## Comparing density and volume per atom across crystals that contain oxygen

I calculated the density and volume per atom of 9 crystals that contain oxygen with MACE-MPA-0. The program used was MACE. The results are collected in the table. The mean atomic mass depends only on the chemical formula. It is therefore not a calculated property.

```
crystal     structure  mean atomic mass (u)  density (g/cm³)  volume per atom (Å³)
BaPbS2O8       Pmc2_1                 44.72             4.99                 14.88
Na4SeO5           P-1                 25.09             3.16                 13.18
Ca3HfCrO7        I4mm                 38.56             4.90                 13.08
Lu2TaN3O         Immm                 84.13            10.54                 13.25
BaSrZrTiO6     P4_2/m                 46.00             5.52                 13.83
Na2NiO2          Immm                 27.33             3.38                 13.43
HfSn3O8          P3m1                 55.22             3.05                 30.01
Li3BrO          Pm-3m                 23.34             3.03                 12.81
InAu3O2          Pmma                122.95            10.69                 19.09
```

When the volume per atom is larger, the mean atomic mass is usually higher too. The trend does not hold for BaPbS2O8 and Lu2TaN3O. BaPbS2O8 has a volume per atom of 14.88 Å³, while Lu2TaN3O has 13.25 Å³. However, BaPbS2O8 has a mean atomic mass of 44.72 u, which is lower than the 84.13 u of Lu2TaN3O.